Crystals of three elements: density of states near the Fermi level, volume per atom and density

Using Quantum ESPRESSO 7.5 and rev-vdW-DF2, I worked out the density of states near the Fermi level, volume per atom and density of 11 crystals of three elements. The results are gathered in the table. Unlike the other values, the mean atomic mass comes straight from the chemical formula.

| crystal | structure | DOS within 0.2 eV of the Fermi level (states/eV per atom) | volume per atom (Å³) | mean atomic mass (u) | density (g/cm³) |
|---|---|---|---|---|---|
| W4PBr | P4mm | 0.66 | 17.62 | 141.0 | 13.3 |
| GaCI | P-3m1 | 0.31 | 19.95 | 69.5 | 5.8 |
| NbPC | R-3m | 0.51 | 13.09 | 45.3 | 5.7 |
| GaAuH4 | Cmmm | 0.01 | 11.52 | 45.1 | 6.5 |
| TiMoTe4 | P-6m2 | 0.32 | 26.34 | 109.0 | 6.9 |
| B2PN | P-3m1 | 0.29 | 7.85 | 16.7 | 3.5 |
| ZnCdO2 | P4/mmm | 0.08 | 12.19 | 52.4 | 7.1 |
| ZnSnTe2 | P4mm | 0.41 | 30.76 | 109.8 | 5.9 |
| Nb2PdS6 | C2/m | 0.16 | 19.26 | 53.8 | 4.6 |
| Mn2AsP2 | P6_3/mmc | 0.73 | 12.96 | 49.3 | 6.3 |
| PtReSe4 | P2/m | 0.59 | 20.72 | 116.2 | 9.3 |

The largest volume per atom in the table belongs to ZnSnTe2, at 30.76 Å³, and the smallest to B2PN, at 7.85 Å³. I see a general tendency for the volume per atom to be larger when the mean atomic mass is higher. It is a tendency, not a law. The tendency does not hold for W4PBr compared with TiMoTe4. Although the mean atomic mass of W4PBr is higher (141.0 u against 109.0 u), its volume per atom, 17.62 Å³, is smaller than the 26.34 Å³ of TiMoTe4. I found another exception in ZnCdO2 and NbPC. Although ZnCdO2 has the higher mean atomic mass of the two, 52.4 u versus 45.3 u, its volume per atom is smaller: 12.19 Å³ against 13.09 Å³ for NbPC.